Ionisation energy, electron affinity and mean nearest-neighbour distance across sheets that contain silver

This table holds ionisation energy, electron affinity and mean nearest-neighbour distance for 7 sheets that contain silver, all calculated in GPAW at the PBE+D3(BJ) level.

```
crystal            form  ionisation energy (eV)  electron affinity (eV)  mean nearest-neighbour distance (Å)
CuAgF4     single layer                    7.34                     7.3                                 1.91
AgF2           2 layers                    7.08                     7.0                                 2.09
AlAgCl4    single layer                    6.36                     3.2                                 2.39
ScAgP2S6   single layer                    6.08                     4.1                                 2.17
AgI        single layer                    5.63                     3.6                                 2.91
AgSbP2Se6  single layer                    5.35                     4.0                                 2.34
CuAgI2         2 layers                    4.98                     3.5                                 2.71
```

Of all entries, AgI shows the largest mean nearest-neighbour distance (2.91 Å) and CuAgF4 the smallest (1.91 Å). A larger electron affinity generally goes with a smaller mean nearest-neighbour distance, though not in every case. The tendency does not hold for AgI and AlAgCl4. Despite a larger electron affinity (3.6 eV against 3.2 eV), AgI has a larger mean nearest-neighbour distance, 2.91 Å against 2.39 Å.